The values in the table are not measured but calculated: basal-plane product of resistivity and mean free path, elastic constant C12 and c-axis Drude plasma energy for 12 crystals of space group P3m1, obtained with PBEsol in VASP. The mean atomic mass in the table is simply derived from the formula of each crystal.

```
crystal   basal-plane product of resistivity and mean free path (×10⁻¹⁶ Ω m²)  C12 (GPa)  c-axis Drude plasma energy (eV)  mean atomic mass (u)
GaCuAg                                                                   7.36      103.5                             8.28                  80.4
InAg2Au                                                                 12.53       93.7                             7.31                 131.9
GaAuPdSn                                                                 9.19      107.1                             6.32                 123.0
In2Cu2Au                                                                10.64       99.7                             5.74                 110.7
TiWN                                                                    10.36      128.2                             5.71                  81.9
TaVN                                                                    10.49      127.2                             5.43                  82.0
TaNbCN                                                                  13.14      207.6                             5.09                  75.0
In3NiCu                                                                 13.90       81.3                             4.86                  93.3
NbMo2CN2                                                                12.24      185.0                             3.26                  54.1
TaNbC                                                                   28.23      159.0                             3.20                  95.3
ZrNbN                                                                   30.23      133.7                             3.15                  66.0
Ta2NbVC2                                                                31.10      149.6                             2.51                  88.3
```

Of the crystals in the table, Ta2NbVC2 has the largest basal-plane product of resistivity and mean free path, 31.10 ×10⁻¹⁶ Ω m², and GaCuAg the smallest, 7.36 ×10⁻¹⁶ Ω m². On the whole, the c-axis Drude plasma energy decreases as the basal-plane product of resistivity and mean free path increases. Not every pair follows this. Although InAg2Au has a larger basal-plane product of resistivity and mean free path than TiWN (12.53 ×10⁻¹⁶ Ω m² against 10.36 ×10⁻¹⁶ Ω m²), its c-axis Drude plasma energy is higher (7.31 eV against 5.71 eV). We see the same departure from the trend for TaNbCN and NbMo2CN2. Although TaNbCN has a larger basal-plane product of resistivity and mean free path than NbMo2CN2 (13.14 ×10⁻¹⁶ Ω m² versus 12.24 ×10⁻¹⁶ Ω m²), its c-axis Drude plasma energy (5.09 eV) is higher than that of NbMo2CN2 (3.26 eV). Averaged over the 5 crystals that contain niobium, the basal-plane product of resistivity and mean free path is 22.99 ×10⁻¹⁶ Ω m², against 10.64 ×10⁻¹⁶ Ω m² for the remaining crystals.